## Computed bulk modulus, longitudinal speed of sound, formation energy and transverse speed of sound, crystals that contain antimony

Below are the bulk modulus, longitudinal speed of sound, formation energy and transverse speed of sound for 9 crystals that contain antimony. All values are my own calculations, done with SevenNet-l3i5 in SevenNet 0.13.0.

| crystal | bulk modulus (GPa) | longitudinal speed of sound (km/s) | formation energy (eV/atom) | transverse speed of sound (km/s) |
|---|---|---|---|---|
| Ba2Sb2O5 (P2_1/c) | 31.6 | 3.2 | -2.054 | 1.93 |
| GaTlSb2 (P-4m2) | 36.2 | 2.8 | -0.022 | 1.30 |
| Ga2In2SbN3 (P1) | 40.5 | 3.1 | 0.086 | 1.51 |
| GaInSb2 (R-3m) | 48.5 | 3.2 | 0.014 | 1.41 |
| ScAlSb2 (P4/mmm) | 53.4 | 3.8 | -0.400 | 1.78 |
| AlGa4SbAsP3 (Cm) | 65.0 | 5.1 | -0.364 | 2.83 |
| SrBiSbO6 (P312) | 77.5 | 4.6 | -1.641 | 2.48 |
| K2NbSbO6 (Fm-3m) | 167.6 | 7.9 | -2.001 | 4.67 |
| Ru3Sb (Cu3Au type) | 253.8 | 5.2 | 0.098 | 1.95 |

Sorting by bulk modulus roughly sorts by longitudinal speed of sound too, since higher bulk moduli tend to come with higher longitudinal speeds of sound. An exception is Ga2In2SbN3: its bulk modulus is higher than that of Ba2Sb2O5 (40.5 GPa against 31.6 GPa), yet its longitudinal speed of sound is lower (3.1 km/s against 3.2 km/s). I get the highest bulk modulus for Ru3Sb, at 253.8 GPa, and the lowest bulk modulus for Ba2Sb2O5, at 31.6 GPa.

Calculations of this kind leave open whether all these crystals can be made. Some of them exist only on paper.